The table below lists the basal-plane Drude plasma energy and volume per atom of 14 crystals of space group P3m1 that contain carbon, all calculated with r2SCAN in VASP. Whether each of these crystals can be made is a question these calculations do not answer, and some of them exist only on paper.

```
crystal	basal-plane Drude plasma energy (eV)	volume per atom (Å³)
Hf2VCN2	4.78	10.9
MoSi2C3	2.90	11.2
WSiC2	3.84	11.7
AlWCO	3.70	11.7
ZrHf2CN2	6.83	12.0
TaVC	2.90	12.4
NbVC	2.69	12.5
WGeC2	3.85	12.6
TiMoC	1.57	12.6
AlWC2	3.28	12.6
TiTaC	4.31	13.4
HfTiPC	3.63	14.0
TaNbC	3.25	14.1
AlWAsC	4.72	16.0
```

Of the crystals listed, ZrHf2CN2 has the highest basal-plane Drude plasma energy, 6.83 eV, and TiMoC the lowest, 1.57 eV. Between the volume per atom and the basal-plane Drude plasma energy there is no clear relation in this table.